### Maximum zone-centre phonon frequency without LO shift, elastic constant C11 and formation energy of crystals that contain chromium from calculation

For 19 crystals that contain chromium, the maximum zone-centre phonon frequency without LO shift, elastic constant C11 and formation energy given below were calculated with PET-OMat-S using UPET 0.3.1.

| crystal | max. phonon at Γ, no LO shift (cm⁻¹) | C11 (GPa) | formation energy (eV/atom) |
|---|---|---|---|
| TiCr3N4 (Pm-3m) | 524 | 515 | -0.7761 |
| HfCrN2 (P4/mmm) | 517 | 402 | -1.1209 |
| CrNiSb (P-62m) | 235 | 130 | 0.0707 |
| Cr3CoNiPd (P4mm) | 225 | 128 | 0.2300 |
| CrAgSe2 (R-3m) | 234 | 97 | -0.2972 |
| CrAuTe2 (P-3m1) | 173 | 87 | -0.0516 |
| CrFeCoAg (F-43m) | 219 | 137 | 0.5058 |
| Mn2Cr2C (P4/mmm) | 786 | 433 | 0.0592 |
| Cr3Mo3Sn2 (R32) | 247 | 209 | 0.2120 |
| HfCr4C5 (R-3m) | 668 | 383 | -0.0297 |
| Cr6InSi (Pm-3) | 371 | 312 | 0.0876 |
| CrPtTe2 (P-3m1) | 183 | 114 | -0.1136 |
| Hf2Ti2CrC5 (R-3m) | 671 | 430 | -0.6623 |
| Cr2GaCo (Heusler) | 265 | 176 | 0.1488 |
| CrNiAs2 (P-3m1) | 270 | 144 | -0.2052 |
| NbCr2AlS6 (R3) | 367 | 145 | -0.8287 |
| TaCrN2 (P-6m2) | 664 | 501 | -0.7681 |
| Ta8Cr (I4/mmm) | 188 | 254 | 0.0245 |
| Hf2CrN3 (I4/mmm) | 670 | 441 | -1.3680 |

Crystals with a higher maximum zone-centre phonon frequency without LO shift mostly have a higher elastic constant C11 as well. The tendency does not hold for CrNiSb and Ta8Cr. Although CrNiSb has the higher maximum zone-centre phonon frequency without LO shift, 235 cm⁻¹ compared with 188 cm⁻¹, its elastic constant C11 of 130 GPa is lower than the 254 GPa of Ta8Cr. The 4 crystals that contain nitrogen have a mean elastic constant C11 of 465 GPa, the others one of 212 GPa. TiCr3N4 has the highest elastic constant C11 in the table, 515 GPa, and CrAuTe2 the lowest, 87 GPa.